### Crystals that contain molybdenum, computed mean nearest-neighbour distances

Calculated mean nearest-neighbour distances for 16 crystals that contain molybdenum follow. Method: PBEsol, program: ABINIT 10.8.3. The mean atomic mass column comes from the chemical formula, not from the calculations.

```
crystal	structure	mean atomic mass (u)	mean nearest-neighbour distance (Å)
CaMoO4	I4_1/a	33	1.88
MoH2	fluorite	33	1.89
BaCaMo2O8	I-4	41	1.91
WMoB4	P-6m2	54	1.93
HfMoSi2C4	P3m1	47	1.94
MoSnPbO6	P312	58	2.01
MoB	I4_1/amd	53	2.08
CaMoO3	cubic perovskite	37	2.12
AlMoB	Cmcm	45	2.15
MoP	WC type	63	2.44
MoGe	P2_13	84	2.48
Mo3Sn	Pm-3n	102	2.61
TaNbMo2	C2/m	116	2.74
TaW2Mo	Heusler	161	2.75
Ta2WMo	Heusler	160	2.77
Ag6Mo	Fm-3m	106	2.85
```

Ag6Mo has the largest mean nearest-neighbour distance, 2.85 Å. CaMoO4 has the smallest, 1.88 Å. Crystals with a higher mean atomic mass mostly have a larger mean nearest-neighbour distance as well.

WMoB4 and CaMoO3 break the pattern. Mean atomic mass: 54 u for WMoB4, 37 u for CaMoO3. Mean nearest-neighbour distance: 1.93 Å for WMoB4, 2.12 Å for CaMoO3, so the mean nearest-neighbour distance of WMoB4 is smaller. MoSnPbO6 is also an exception: it has the higher mean atomic mass (58 u against 45 u for AlMoB), yet its mean nearest-neighbour distance is smaller, at 2.01 Å against 2.15 Å.